This memo reports effective hole mass, effective electron mass and lattice parameter a for 8 crystals of space group P3m1 that contain carbon. All values come from r2SCAN calculations in the unnamed plane-wave code.

| crystal | hole mass (mₑ) | electron mass (mₑ) | a (Å) |
|---|---|---|---|
| SiPbC2 | 0.319 | 0.149 | 3.397 |
| Si4PbC5 | 0.619 | 0.386 | 3.196 |
| GeSiC2 | 0.536 | 0.356 | 3.147 |
| ZrSi5C6 | 0.838 | 0.829 | 3.145 |
| HfAlCN | 0.274 | 0.353 | 3.070 |
| ZrSi3C4 | 0.464 | 0.660 | 3.180 |
| Si4SnC5 | 0.600 | 0.360 | 3.176 |
| Si7GeC8 | 0.605 | 0.358 | 3.096 |

SiPbC2 has the largest lattice parameter a in the table, at 3.397 Å, and HfAlCN the smallest, at 3.070 Å. Across the table, the lattice parameter a and the effective hole mass vary without a clear connection. GeSiC2 and ZrSi5C6 agree closely in lattice parameter a at 3.147 Å and 3.145 Å, but their effective hole masses of 0.536 mₑ and 0.838 mₑ are clearly apart.